## Mean nearest-neighbour distance and formation energy across a set of crystals of two elements

The workflow computed mean nearest-neighbour distance and formation energy for 8 crystals of two elements. It used PET-OMAD-S as the method and UPET 0.3.1 as the program. The results are collected in the following table.

| crystal | mean nearest-neighbour distance (Å) | formation energy (eV/atom) |
|---|---|---|
| BP (rock salt) | 2.1407 | 0.49 |
| Li3Bi (P6_3/mmc) | 2.7423 | −0.55 |
| CuIr (P4/nmm) | 2.5822 | 0.05 |
| TiSb (rock salt) | 2.7584 | −0.35 |
| Mg7Sn (P-6m2) | 3.1498 | −0.06 |
| As2Se (I4_1/amd) | 2.6204 | 0.03 |
| Ge3As4 (Fd-3m) | 2.5190 | 0.20 |
| InAu3 (Cu3Au type) | 2.9385 | −0.10 |

The formation energy and the mean nearest-neighbour distance mostly move in opposite directions. Where the formation energy is higher, the mean nearest-neighbour distance is usually smaller. Mg7Sn and Li3Bi are an example of an exception. Although the formation energy of Mg7Sn is higher, at −0.06 eV/atom against −0.55 eV/atom, its mean nearest-neighbour distance is larger, at 3.1498 Å against 2.7423 Å. For Mg7Sn, the mean nearest-neighbour distance is 3.1498 Å. No other crystal in the table reaches this value. At the other end, BP has the smallest mean nearest-neighbour distance, 2.1407 Å.